Elastic constant C11 and minimum optical phonon frequency of crystals that contain tungsten

All values in this table were calculated with MACE-MPA-0, using MACE. It covers the elastic constant C11 and minimum optical phonon frequency of 7 crystals that contain tungsten.

| crystal | structure | C11 (GPa) | min. optical phonon at Γ (cm⁻¹) |
|---|---|---|---|
| TiCr2WC2 | P4mm | 476.70 | 122.27 |
| Li2ZrWO6 | R3 | 200.08 | 132.04 |
| HfWSi | I4mm | 279.15 | 81.74 |
| WMoSb2 | P-3m1 | 75.49 | 20.19 |
| Zr3HfW2N6 | P-3m1 | 379.05 | 47.78 |
| W2MoO9 | P-3m1 | 340.39 | -146.02 |
| ZrWC2 | P3m1 | 249.18 | 39.08 |

The elastic constant C11 was highest for TiCr2WC2 (476.70 GPa) and lowest for WMoSb2 (75.49 GPa). Sorting the entries by minimum optical phonon frequency did not bring any order into the elastic constant C11.

In the phonon table, imaginary frequencies were recorded as negative values. Any such value indicated that the structure was not stable in the form calculated.